Crystals that contain lead: effective hole mass and effective electron mass

The table lists the effective hole mass and effective electron mass of 9 crystals that contain lead, calculated with PBEsol in VASP 6.6.1.

```
crystal      structure  hole mass (mₑ)  electron mass (mₑ)
CsPbIBr2          Imma             0.1                0.20
MgZnPbSe3         P3m1             0.6                0.55
Pb4Te3Se           R3m             0.4                0.31
Zr2SnPbO8         Cmm2             1.8                0.42
Zr3HfPb4O12       I4mm             0.6                0.32
CaTi2PbO6         P4mm             0.8                0.70
In2Pb3O5F2      I4/mmm             0.8                0.48
Zn2Pb2TeSe3         Pm             0.6                0.22
Cs4Sn3PbF12      Im-3m             0.2                0.35
```

- There is a general tendency for the effective hole mass to be larger in crystals where the effective electron mass is larger.
- Compare Cs4Sn3PbF12 and Zn2Pb2TeSe3: the effective electron mass of Cs4Sn3PbF12 is larger (0.35 mₑ against 0.22 mₑ), while its effective hole mass of 0.2 mₑ is smaller than the 0.6 mₑ of Zn2Pb2TeSe3.
- Across the table the effective hole mass ranges from 0.1 mₑ for CsPbIBr2 to 1.8 mₑ for Zr2SnPbO8.